## The Young's modulus, minimum optical phonon frequency and maximum zone-centre phonon frequency without LO shift of crystals of space group Pm that contain silicon

We calculated the Young's modulus, minimum optical phonon frequency and maximum zone-centre phonon frequency without LO shift of 14 crystals of space group Pm that contain silicon with PET-OMat-S in UPET 0.3.1. The table reports the results.

| crystal | Young's modulus (GPa) | min. optical phonon at Γ (cm⁻¹) | max. phonon at Γ, no LO shift (cm⁻¹) |
|---|---|---|---|
| Mn4RhIr3Si4 | 179.96 | 89.3 | 442.8 |
| HfTi3Si3Ge | 212.31 | 121.4 | 428.6 |
| Ni2PdRuSi2Ge2 | 171.16 | 106.1 | 379.1 |
| Pd4Ir2SiGe2 | 115.10 | 53.6 | 358.4 |
| Pd2PtIrSi4 | 189.40 | 63.7 | 401.2 |
| Co2Pt2SiGe | 133.35 | 62.6 | 372.4 |
| ZrSiC2 | 304.12 | 96.6 | 881.0 |
| CoPd2PtSi4 | 172.60 | 78.6 | 414.9 |
| Ti2PtWSi4 | 154.39 | 64.9 | 413.0 |
| ZrHfTi2Si4 | 221.95 | 134.0 | 413.6 |
| Ni3Pt3SiGe2 | 112.59 | 66.8 | 407.5 |
| Ti2V2Si3Ge | 201.62 | 140.0 | 463.1 |
| CoNi2PtSi2Ge2 | 169.43 | 104.6 | 378.8 |
| CoPtSi2 | 217.15 | 69.7 | 425.0 |

- At 304.12 GPa, the Young's modulus of ZrSiC2 is the highest in the table. At the other end stands Ni3Pt3SiGe2, with 112.59 GPa.
- The Young's modulus and the maximum zone-centre phonon frequency without LO shift mostly rise together in this table.
- Compare ZrHfTi2Si4 with Mn4RhIr3Si4. The Young's modulus is 221.95 GPa for ZrHfTi2Si4 and 179.96 GPa for Mn4RhIr3Si4. The maximum zone-centre phonon frequency without LO shift, however, is 413.6 cm⁻¹ for ZrHfTi2Si4 and 442.8 cm⁻¹ for Mn4RhIr3Si4, so it is lower for ZrHfTi2Si4.
- The tendency also fails for CoNi2PtSi2Ge2 and Ni3Pt3SiGe2. The Young's modulus is higher for CoNi2PtSi2Ge2 (169.43 GPa) than for Ni3Pt3SiGe2 (112.59 GPa). The maximum zone-centre phonon frequency without LO shift, by contrast, is lower for CoNi2PtSi2Ge2 (378.8 cm⁻¹) than for Ni3Pt3SiGe2 (407.5 cm⁻¹).
- For the 7 crystals that contain germanium, the mean Young's modulus is 159.37 GPa. It is 205.65 GPa for all other crystals.